**Results for point defects in crystals that contain lead: outward shift of the neighbours and defect formation energy**

The following table contains 8 point defects in crystals that contain lead. For each, the outward shift of the neighbours and defect formation energy were computed with PBEsol in GPAW 26.7.0.

| crystal | crystal structure | defect | mean outward shift of neighbours (Å) | defect formation energy (eV) |
|---|---|---|---|---|
| Ge7Pb | P3m1 | Pb vacancy, cell of 31 atoms | −0.66 | 0.5 |
| Li3Pb | Fm-3m | Li vacancy (next to 8 Li), cell of 31 atoms | −0.13 | 0.7 |
| CdPbTeSe | R3m | Pb vacancy, cell of 27 atoms | 0.06 | 1.5 |
| Ge3PbTe4 | Cm | Pb-on-Te antisite (site 2 of 3), cell of 24 atoms | −0.05 | 1.6 |
| PbBi2Se4 | – | Se vacancy (3-fold site), sheet, cell of 27 atoms | −0.05 | 1.6 |
| Ge2PbC3 | P3m1 | Pb-on-Ge antisite (site 2 of 2), cell of 24 atoms | 0.15 | 1.8 |
| Si3SnPbC3 | – | Si-on-C antisite (site 2 of 3), sheet, cell of 32 atoms | 0.32 | 2.4 |
| Si5PbC6 | P3m1 | Si-on-C antisite (site 2 of 6), cell of 36 atoms | 0.27 | 2.7 |

As a rule, the crystals whose outward shift of the neighbours is larger are also those whose defect formation energy is higher. The tendency is not without exceptions. Not every pair follows the trend, however. The Pb vacancy in CdPbTeSe has a larger outward shift of the neighbours than the Pb-on-Te antisite in Ge3PbTe4, with 0.06 Å compared with −0.05 Å, but its defect formation energy of 1.5 eV is lower than the 1.6 eV of the Pb-on-Te antisite in Ge3PbTe4.

Of the crystals in the table, the Si-on-C antisite in Si5PbC6 has the highest defect formation energy at 2.7 eV, and the Pb vacancy in Ge7Pb the lowest at 0.5 eV. Among the crystals in the table, 3 contain carbon. Their mean defect formation energy is 2.3 eV, while that of the rest is 1.2 eV.

Energies are reported for neutral defects, taking the pure elements as the reservoirs for exchanged atoms.